### Reading a table of crystals of space group P3m1 that contain carbon: c-axis Drude plasma energy and transverse speed of sound

For this exercise we take 9 crystals of space group P3m1 that contain carbon and tabulate their c-axis Drude plasma energy and transverse speed of sound. Every value was calculated with PBEsol, using the unnamed code.

| crystal | c-axis Drude plasma energy (eV) | transverse speed of sound (km/s) |
|---|---|---|
| ZrHfAsC | 2.574 | 2.27 |
| TaWC | 6.162 | 3.26 |
| HfWMoC3 | 5.099 | 3.63 |
| HfWCN | 1.363 | 3.65 |
| ZrMo2CN2 | 3.233 | 3.70 |
| NbAlC2 | 2.583 | 3.81 |
| HfNbCN | 4.331 | 3.87 |
| NbW2CN2 | 3.768 | 4.07 |
| Ta2NbCN2 | 1.458 | 4.14 |

In this table there is no clear relation between the c-axis Drude plasma energy and the transverse speed of sound. The 4 crystals that contain niobium have a mean transverse speed of sound of 3.97 km/s, while the others average 3.30 km/s. The highest transverse speed of sound in the table belongs to Ta2NbCN2, at 4.14 km/s, and the lowest to ZrHfAsC, at 2.27 km/s.